Crystals of space group P-4m2: Debye temperature and bulk modulus

Below are the Debye temperature and bulk modulus of 14 crystals of space group P-4m2. The calculations used WC as implemented in SIESTA 5.4.2. Unlike the other columns, the mean atomic mass is fixed by the formula alone.

```
crystal,elastic Debye temperature (K),bulk modulus (GPa),mean atomic mass (u)
GaInN2,443,149,53
MgZnO2,433,132,30
SiGe3,385,73,61
AlInP2,374,75,51
GaInP2,345,72,62
MgCdO2,320,108,42
Ga3CuP2Te2,283,67,74
SiSn3,241,49,96
TlCuS2,216,64,83
In4Sb3P,210,47,107
MgHgS2,204,57,72
In2BiAs,174,45,128
TlCuTe2,158,44,131
HgCdSe2,145,54,118
```

GaInN2 has the highest Debye temperature in the table, 443 K, and HgCdSe2 has the lowest Debye temperature, 145 K. The Debye temperature and the bulk modulus tend to rise together: a higher Debye temperature usually comes with a higher bulk modulus. SiGe3 and MgCdO2 go against this tendency. SiGe3 has the higher Debye temperature (385 K against 320 K), yet its bulk modulus is lower: 73 GPa against 108 GPa. The mean Debye temperature is 357 K among the 3 crystals that contain gallium and 260 K among the rest.